### Surface energy, density of states near the Fermi level and mean nearest-neighbour distance across films with (010) faces

The surface energy, density of states near the Fermi level and mean nearest-neighbour distance shown below for 7 films with (010) faces were calculated with r2SCAN, with every run done in VASP 6.6.1.

| crystal | crystal structure | film | surface energy (J/m²) | DOS within 0.2 eV of the Fermi level (states/eV per atom) | mean nearest-neighbour distance (Å) |
|---|---|---|---|---|---|
| TiAl2(010) | Pmmn | 5.6 Å | 1.654 | 0.884 | 2.7464 |
| Al2GaInTe3Se(010) | Immm | 8.8 Å | 0.282 | 0.395 | 2.8411 |
| Cu2GeSe3(010) | Imm2 | 17.5 Å | 0.322 | 0.111 | 2.3611 |
| TaW(010) | Cmme | 4.6 Å | 3.004 | 1.234 | 2.6611 |
| ScTi2N3(010) | Immm | 4.3 Å | 1.487 | 0.506 | 2.0768 |
| TaNbN2(010) | Pmm2 | 4.4 Å | 3.363 | 0.902 | 2.1098 |
| Ta3NbC4(010) | C2/m | 4.7 Å | 3.531 | 0.539 | 2.1705 |

- The highest density of states near the Fermi level in the table, 1.234 states/eV per atom, is found for TaW(010). At the other end, Cu2GeSe3(010) has the lowest density of states near the Fermi level, 0.111 states/eV per atom.
- Where the density of states near the Fermi level is higher, the surface energy is usually higher too.
- The rule does not hold for every pair. Although TaW(010) has the higher density of states near the Fermi level (1.234 states/eV per atom, compared with 0.539 states/eV per atom for Ta3NbC4(010)), its surface energy of 3.004 J/m² is lower than the 3.531 J/m² of Ta3NbC4(010).
- For the other crystals the mean density of states near the Fermi level is 0.474 states/eV per atom, whereas the 3 crystals that contain tantalum average 0.892 states/eV per atom.